### Crystals of space group R3m and their mean nearest-neighbour distance and formation energy

Listed here are 8 crystals of space group R3m with their mean nearest-neighbour distance and formation energy. The values come from calculations with PBEsol, run in Quantum ESPRESSO.

| crystal | mean nearest-neighbour distance (Å) | formation energy (eV/atom) |
|---|---|---|
| In2PN | 2.2683 | 0.0648 |
| CdHgAsBr | 2.6343 | -0.2155 |
| Ti2AlN | 2.2472 | -1.2883 |
| BaSrHf2Pt4Bi4 | 2.7810 | -0.7157 |
| Zr2Hf2C3N | 2.2805 | -1.2602 |
| Mn2NiPdSb2 | 2.5331 | -0.1766 |
| Hg5Se4S | 2.6231 | -0.2012 |
| InNO3 | 1.5808 | -0.5676 |

Across these crystals, formation energies and mean nearest-neighbour distances vary without evident connection. BaSrHf2Pt4Bi4 shows the largest mean nearest-neighbour distance in the table (2.7810 Å), while InNO3 shows the smallest (1.5808 Å).